This table holds calculated values, not measured ones: the density of states near the Fermi level, outward shift of the neighbours and defect formation energy of 7 point defects in crystals that contain silicon, obtained with PBEsol in GPAW.

```
crystal   crystal structure                                                                                defect  DOS within 0.4 eV of the Fermi level (states/eV per atom)  mean outward shift of neighbours (Å)  defect formation energy (eV)
NbWSi3Ge               Amm2                                                    Ge-on-W antisite, cell of 36 atoms                                                        0.3                                  0.09                         3.821
HfTiSi2              Pmc2_1                                                          Ti vacancy, cell of 31 atoms                                                        0.4                                 −0.05                         3.579
MoSi4C5                P3m1                                                          Mo vacancy, cell of 39 atoms                                                        0.2                                  0.13                         2.905
WSiC2                  P3m1  C vacancy (next to 4 Si), −0.5% biaxial strain in the (0001) plane, cell of 31 atoms                                                        0.4                                  0.21                         2.121
SiGe2Sn                P3m1                                  Ge vacancy (next to 3 Ge and 1 Sn), cell of 35 atoms                                                        0.2                                 −0.29                         2.090
Si4GeSn3                R3m                                    Sn-on-Si antisite (next to 4 Si), cell of 32 atoms                                                        0.1                                  0.16                         0.022
Si3Ge2C                P3m1                                                    Si-on-C antisite, cell of 24 atoms                                                        0.1                                  0.35                        −1.960
```

A higher defect formation energy usually goes with a higher density of states near the Fermi level here. The tendency does not hold for the Ge-on-W antisite in NbWSi3Ge and the C vacancy in WSiC2. The defect formation energy of the Ge-on-W antisite in NbWSi3Ge is 3.821 eV and that of the C vacancy in WSiC2 is 2.121 eV, but the density of states near the Fermi level of the Ge-on-W antisite in NbWSi3Ge, 0.3 states/eV per atom, is lower than the 0.4 states/eV per atom of the C vacancy in WSiC2. The defects are neutral, and their energies are for atoms exchanged with the pure elements.